The effective electron mass and effective hole mass given here for 10 crystals that contain germanium are results of mBJ calculations run in VASP. Before these calculations, the structures were relaxed with PBE. The mean atomic mass is given by the composition and needs no calculation.

```
crystal,structure,electron mass (mₑ),hole mass (mₑ),mean atomic mass (u)
Zn2SiGeN4,Pc,0.297,0.90,35.94
Hf4SiGeSn2O16,P-4m2,0.600,1.77,54.50
SiGeSn2O8,Cmm2,0.304,1.91,38.84
MnGeO4,Cmmm,0.744,1.95,31.93
MgZnGe2O6,R3,0.381,2.06,33.09
GeSn3O8,Pmmm,0.243,2.12,46.40
MgGeSn2O6,R3,0.866,2.16,43.03
Cd2GeSnO6,R3,0.269,2.34,51.22
GePb2O6,C2,0.324,2.65,64.78
Si4GeSnO12,C2,0.611,4.28,27.54
```

In this set, the effective electron mass does not follow the effective hole mass in any clear way. Among these crystals, the effective hole mass is largest for Si4GeSnO12 (4.28 mₑ) and smallest for Zn2SiGeN4 (0.90 mₑ). With an effective hole mass of 2.12 mₑ, GeSn3O8 is close to MgGeSn2O6 at 2.16 mₑ. The effective electron mass of GeSn3O8, 0.243 mₑ, differs clearly from the 0.866 mₑ of MgGeSn2O6.